### Ionisation energy, electron affinity and minimum direct gap across films that contain aluminium

The table below lists 9 films that contain aluminium with their ionisation energy, electron affinity and minimum direct gap, all calculated with PBE+D4 in CP2K. Before these calculations, the structures had been relaxed with PBE.

| crystal | crystal structure | film | ionisation energy (eV) | electron affinity (eV) | minimum direct gap (eV) |
|---|---|---|---|---|---|
| LuAlO3(11-20) | R3c | 10.5 Å | 6.192 | 2.52 | 3.668 |
| AlN(10-10) | wurtzite | 13.5 Å | 5.597 | 2.85 | 2.852 |
| AlGaO3(0001) | R-3 | 17.9 Å | 6.731 | 3.19 | 3.538 |
| Al2O3(10-11) | R-3c | 7.9 Å | 7.296 | 3.67 | 3.671 |
| AlGa4P5(100) | Imm2 | 3.9 Å | 5.868 | 3.82 | 2.052 |
| Al5As3P2(11-20) | R3m | 8.0 Å | 5.444 | 4.17 | 1.492 |
| Al4InAs2P3(010) | Cm | 8.0 Å | 5.614 | 4.24 | 1.523 |
| AlAs(110) | zinc blende | 22.3 Å | 5.380 | 4.38 | 1.591 |
| AlGaPN(11-20) | R3m | 8.7 Å | 4.659 | 4.40 | 0.395 |

There is a tendency for the ionisation energy to be higher where the minimum direct gap is larger. The trend breaks for LuAlO3(11-20) and AlGaO3(0001). Although LuAlO3(11-20) has the larger minimum direct gap of the two (3.668 eV and 3.538 eV), its ionisation energy is lower, at 6.192 eV against 6.731 eV.